# Calculated values: density, formation energy and mean nearest-neighbour distance of crystals of space group I-42d

For 8 crystals of space group I-42d I calculated density, formation energy and mean nearest-neighbour distance with PET-OMAD-S. The runs were done in UPET 0.3.1, and the results are in the table. Mean atomic mass is fixed by composition and is listed for reference, not as a result.

| crystal | density (g/cm³) | formation energy (eV/atom) | mean atomic mass (u) | mean nearest-neighbour distance (Å) |
|---|---|---|---|---|
| MgZnS2 | 3.063 | -1.1153 | 38.5 | 2.358 |
| MgCdS2 | 3.536 | -1.0274 | 50.2 | 2.463 |
| CaCN2 | 1.761 | -0.7856 | 20.0 | 1.503 |
| MgGeAs2 | 4.158 | -0.2327 | 61.7 | 2.482 |
| AgPN2 | 6.347 | -0.1627 | 41.7 | 1.827 |
| MgGeSb2 | 4.547 | -0.0396 | 85.1 | 2.688 |
| MgGeBi2 | 6.256 | 0.1146 | 128.7 | 2.781 |
| CuSbN2 | 6.741 | 0.4897 | 53.3 | 2.041 |

In most cases, the crystal with the higher formation energy also has the higher density. The tendency breaks for CaCN2 and MgZnS2. Although the formation energy of CaCN2 (-0.7856 eV/atom) is higher than that of MgZnS2 (-1.1153 eV/atom), the density of CaCN2 (1.761 g/cm³) is lower than that of MgZnS2 (3.063 g/cm³). For MgGeAs2 4.158 g/cm³, MgGeSb2 4.547 g/cm³, MgGeBi2 6.256 g/cm³, where one element moves down its group, each step gives a larger value of density. The density of CuSbN2 is the highest in the set (6.741 g/cm³), and that of CaCN2 is the lowest (1.761 g/cm³).